## Values of minimum direct gaps in crystals that contain sulfur

What follows is a table of minimum direct gaps for 7 crystals that contain sulfur, computed with HSE06 in VASP. For the crystal structures, a relaxation with another method, PBE, was done first. Unlike the other columns, the mean atomic mass is simply worked out from the formula and is not a computed result.

```
crystal,mean atomic mass (u),minimum direct gap (eV)
Pb2SeS (Pmmm),131.36,0.9
ZnHg2S3 (P3m1),93.79,1.0
ScTlS2 (P6_3/mmc),78.36,2.7
Zn3TeSeS (P3m1),72.46,1.3
MgZn3HgS5 (R3m),58.13,2.0
Al5AgS8 (F-43m),35.66,2.3
Sc2SO2 (I4/mmm),30.79,3.5
```

As a rough guide, the crystals whose minimum direct gap is larger are mostly the ones whose mean atomic mass is lower. An example that does not fit is ScTlS2, whose minimum direct gap of 2.7 eV is larger than the 2.0 eV of MgZn3HgS5, while its mean atomic mass, at 78.36 u, is higher than the 58.13 u of MgZn3HgS5.